# Crystals that contain nitrogen: calculated density and mean nearest-neighbour distance

For 12 crystals that contain nitrogen, we calculated the density and mean nearest-neighbour distance with PBEsol, using VASP, and the results are collected in the table below. Unlike the other columns, the mean atomic mass comes from the formula rather than from the calculations. These results do not indicate whether each crystal can be made in practice, and some of the structures exist only on paper.

| crystal | structure | density (g/cm³) | mean nearest-neighbour distance (Å) | mean atomic mass (u) |
|---|---|---|---|---|
| CaLiN | Pnma | 2.420 | 2.18 | 20 |
| Mg2NF | R3m | 2.557 | 2.01 | 20 |
| ScB4N5 | R3m | 3.668 | 1.60 | 16 |
| YSc2AlN4 | R3m | 4.839 | 2.22 | 33 |
| ScAl2InN4 | Cmmm | 5.418 | 2.16 | 34 |
| Sc2AlInN4 | I4/mmm | 5.473 | 2.14 | 36 |
| Y3GaN4 | Pm-3m | 6.039 | 2.38 | 49 |
| La8Se3N4O3 | Pm | 6.196 | 2.45 | 81 |
| V6CN5 | P2/m | 6.298 | 2.02 | 32 |
| CsAu3IN | P3m1 | 7.658 | 2.41 | 144 |
| Zr3Hf2TiN6 | P3m1 | 9.377 | 2.22 | 64 |
| HfVRuN3 | I4mm | 10.236 | 2.02 | 62 |

The mean nearest-neighbour distance ranges from 1.60 Å for ScB4N5 up to 2.45 Å for La8Se3N4O3. There is a broad tendency for the mean atomic mass to be higher in crystals whose mean nearest-neighbour distance is larger. Compare YSc2AlN4 with HfVRuN3. The mean nearest-neighbour distance is larger for YSc2AlN4 (2.22 Å against 2.02 Å), but the mean atomic mass of YSc2AlN4 is lower (33 u against 62 u). The mean nearest-neighbour distance of Y3GaN4 (2.38 Å) is close to that of CsAu3IN (2.41 Å), whereas their mean atomic mass is clearly different (49 u and 144 u).